This table holds calculated surface energy and mean nearest-neighbour distance for 10 films with (100) faces. The method is MACE-MPA-0, the program MACE 0.3.16.

| crystal | crystal structure | film | surface energy (J/m²) | mean nearest-neighbour distance (Å) |
|---|---|---|---|---|
| VO2(100) | rutile | 4.6 Å | 0.83 | 1.8428 |
| VMnSi4(100) | C2/m | 7.5 Å | 1.53 | 2.4306 |
| Pd2SiGe(100) | Pmn2_1 | 5.2 Å | 1.14 | 2.4426 |
| Ti2O3(100) | Pnma | 11.8 Å | 0.72 | 2.0065 |
| TaNiSi2(100) | Pmn2_1 | 8.2 Å | 1.53 | 2.3987 |
| Sr3Hg2(100) | P4/mbm | 9.1 Å | 0.42 | 3.3176 |
| InSb(100) | I-4m2 | 11.6 Å | 0.26 | 3.0252 |
| NiCu2Sn(100) | Ama2 | 4.3 Å | 0.92 | 2.5659 |
| TiCu2Mo(100) | Pmn2_1 | 6.6 Å | 1.73 | 2.5610 |
| SnO2(100) | rutile | 12.1 Å | 1.14 | 2.0628 |

The mean nearest-neighbour distance is largest for Sr3Hg2(100) and smallest for VO2(100), at 3.3176 Å and 1.8428 Å. Here the surface energy says little about the mean nearest-neighbour distance.